We calculated the density and volume per atom of 10 crystals of space group Fm-3m with PBE, using the unnamed code, and list them in the following table. The listed mean atomic mass derives from composition alone, not from the calculations.

```
crystal  mean atomic mass (u)  density (g/cm³)  volume per atom (Å³)
Ir                      192.2            18.41                 17.34
Ba7B                    121.5             3.04                 66.34
BiSe3                   111.5             7.94                 23.30
ZrTlF6                   51.2             3.87                 21.97
AgSi3                    48.0             4.90                 16.28
Ti8H                     42.7             4.54                 15.61
RbAl3                    41.6             2.89                 23.94
BeS3                     26.3             3.10                 14.08
MnH4                     11.8             2.98                  6.58
B                        10.8             2.75                  6.52
```

The density is highest for Ir, at 18.41 g/cm³, and lowest for B, at 2.75 g/cm³. Across the table, a higher density and a higher mean atomic mass generally occur together. The trend does not hold for AgSi3 and Ba7B, among others: AgSi3 has the higher density of the two (4.90 g/cm³ against 3.04 g/cm³) but a lower mean atomic mass (48.0 u against 121.5 u). Density is mean atomic mass over volume per atom, so the heavier atoms of Ba7B are more than offset by their larger volume per atom (66.34 Å³ against 16.28 Å³). For this reason Ba7B is less dense than AgSi3. For Ba7B and BeS3, the density is almost the same, 3.04 g/cm³ and 3.10 g/cm³, whereas the mean atomic mass is clearly different, 121.5 u and 26.3 u. PBE typically overestimates volumes by a small amount, so the densities are slightly underestimated.